### Calculated net spin moments per atom for crystals of three elements

The following 12 crystals of three elements were calculated with TPSS in VASP, and the table reports their net spin moments per atom. Before these calculations, all structures were relaxed with PBEsol. Of the quantities listed, the mean atomic mass is the one determined by the formula and not by the calculations.

```
crystal   structure  net moment per atom (μB)  mean atomic mass (u)
Fe3RuSn4         R3                       0.6                    93
MnPd2Ge     Heusler                       1.0                    85
Ta2CrN3         P-6                       0.2                    76
CoNi6Pt        Pmm2                       0.7                    76
Hf2VN3       P2_1/m                       0.2                    75
Fe2CoCu        Cmmm                       1.6                    59
Fe2CoNi        Cmmm                       1.8                    57
VZn4N4        P-43m                       0.1                    41
HfV3O8         C2/m                       0.2                    38
MgCu3O4      P4/mmm                       0.1                    35
Mg2Co3O5      I-4m2                       0.8                    31
FeHO2        Pmn2_1                       0.3                    22
```

The net spin moments per atom and mean atomic masses listed here do not follow each other in any evident way. For the 4 entries that contain cobalt, the net spin moment per atom averages 1.2 μB. The corresponding mean for the other entries is 0.3 μB.